## The maximum gap near the Fermi level and change in volume per atom of point defects in crystals that contain bromine

This section collects the maximum gap near the Fermi level and change in volume per atom of 13 point defects in crystals that contain bromine. Every value was obtained from PBE calculations carried out in Quantum ESPRESSO.

| crystal | crystal structure | defect | max. gap near the Fermi level (eV) | change in volume (%) |
|---|---|---|---|---|
| RbBr | Immm | Ba-doped, +3% biaxial strain in the (110) plane, cell of 32 atoms | 3.9 | 0.85 |
| Y2CBrN3 | Cmmm | 8.33% O | 1.5 | 2.04 |
| Hg3SeSBr2 | C2 | 16.7% Al | 0.9 | 18.45 |
| Sr2BrN | R-3m | O-doped, cell of 28 atoms | 1.7 | -1.06 |
| Na4BrCl3 | Immm | 6.25% Mg, −0.75% biaxial strain in the (100) plane | 4.4 | 0.89 |
| Tl3Br2Cl | P-6m2 | Pb-doped, −2.4% biaxial strain in the (0001) plane, cell of 24 atoms | 2.1 | -0.21 |
| Rb2SnBr6 | Fm-3m | 16.7% Te | 1.6 | 0.44 |
| Na4Br3Cl | Pm-3m | 8.33% Te | 2.8 | 2.32 |
| Rb2K2Br2O | Imm2 | 10% Ba | 0.7 | 2.40 |
| NaBr | rock salt | S-doped, cell of 32 atoms | 3.4 | -0.57 |
| LaSeBr | Pnma | 12.5% S | 1.5 | -1.61 |
| CsTlBrCl | P4mm | Pb-doped, cell of 32 atoms | 2.8 | -1.11 |
| RbKIBr | P4/mmm | 25% Ba | 3.7 | 3.68 |

Here the maximum gap near the Fermi level varies without any evident dependence on the change in volume per atom.